**Computed layer spacing, minimum direct gap and ionisation energy of selected sheets that contain tellurium**

Listed are 9 sheets that contain tellurium together with their layer spacing, minimum direct gap and ionisation energy. The values were calculated in Quantum ESPRESSO 7.5 with PBE+D3(BJ).

| crystal | form | layer spacing (Å) | minimum direct gap (eV) | ionisation energy (eV) |
|---|---|---|---|---|
| InCuTe2 | 3 layers | 5.95 | 0.25 | 4.32 |
| Bi2Te3 | 3 layers | 10.12 | 0.47 | 4.90 |
| InTe | turned 180°, Te over In | 8.80 | 1.11 | 5.05 |
| Sb2TeSe2 | 3 layers | 9.55 | 0.33 | 5.02 |
| Bi2TeSe2 | turned 180°, Se over Bi | 9.88 | 0.80 | 5.50 |
| BiSb3Te6 | 2 layers | 10.02 | 0.46 | 4.76 |
| Sb2Te3 | 3 layers | 10.00 | 0.27 | 4.55 |
| BiSbTe3 | turned 180°, Te over Sb | 10.26 | 0.57 | 4.79 |
| Bi2Te2Se | 3 layers | 9.91 | 0.39 | 4.99 |

Crystals with a higher ionisation energy tend, on the whole, to have a larger minimum direct gap as well. The tendency does not hold for Sb2TeSe2 and BiSbTe3. With an ionisation energy of 5.02 eV, Sb2TeSe2 exceeds BiSbTe3 (4.79 eV) in this respect, but its minimum direct gap of 0.33 eV is smaller than that of BiSbTe3, which is 0.57 eV.